## Point defects in crystals that contain cobalt: distance to the site's neighbours, change in volume per atom and density of states near the Fermi level

The table covers 20 point defects in crystals that contain cobalt. For each one it lists the distance to the site's neighbours, change in volume per atom and density of states near the Fermi level, as calculated in VASP with PBE.

```
crystal     crystal structure                      defect  mean distance to neighbours (Å)  change in volume (%)  DOS within 0.4 eV of the Fermi level (states/eV per atom)
TaNbCo4                 F-43m  Mn-doped, cell of 24 atoms                            2.364                 0.505                                                      1.476
Ti4Al7Co                 Pmmm                    7.14% Zn                            2.810                -0.400                                                      0.673
CoSi2                fluorite                      25% Ge                            2.380                 4.304                                                      0.407
Fe4Co3Ni               P4/mmm                    8.33% Cu                            2.490                 0.369                                                      0.930
FeCo                     R-3m  Rh-doped, cell of 32 atoms                            2.554                 1.144                                                      1.181
ZrHfCo4Si4               Cmmm                    8.33% Ge                            2.320                 0.699                                                      0.594
CoNi3Si8               P4/mmm  Cu-doped, cell of 48 atoms                            2.400                 0.832                                                      0.262
TaCo2             cubic Laves  Mn-doped, cell of 24 atoms                            2.366                 0.512                                                      1.405
Al2Co                   P-3m1                      25% Zn                            2.729                 2.989                                                      0.652
Al6CoRh                 P-6m2  Zn-doped, cell of 32 atoms                            2.492                -0.027                                                      0.221
ScCo2             cubic Laves                      25% Zr                            2.891                 0.089                                                      1.220
Mn3Co3Ge2                Amm2                    12.5% Zn                            2.571                 0.324                                                      1.151
AlCo2Si2                P-3m1  Ga-doped, cell of 30 atoms                            2.389                 0.205                                                      0.333
Fe3CoNiPd                Amm2                      25% Pt                            2.609                 0.098                                                      0.938
TaNbCo6                P4/mmm   W-doped, cell of 32 atoms                            2.538                -0.434                                                      1.050
Hf4Co7Ge6               Im-3m                      25% Zr                            2.806                 0.409                                                      0.505
V3Co                    Pm-3n  Ni-doped, cell of 32 atoms                            2.613                 0.170                                                      1.060
Al2CoRh                P4/mmm                    12.5% Ni                            2.514                 0.288                                                      0.379
CoPdO2                   R-3m  Sb-doped, cell of 28 atoms                            2.037                 5.341                                                      0.412
CoAgAs4                  R-3m                      25% Ge                            2.777                -0.916                                                      0.518
```

Of all the crystals listed, Mn-doped TaNbCo4 has the highest density of states near the Fermi level (1.476 states/eV per atom) and Zn-doped Al6CoRh the lowest (0.221 states/eV per atom). Knowing the density of states near the Fermi level of a crystal here tells you little about its distance to the site's neighbours. Among the crystals that contain tantalum, of which there are 3, the density of states near the Fermi level averages 1.310 states/eV per atom. The rest of the table averages 0.673 states/eV per atom.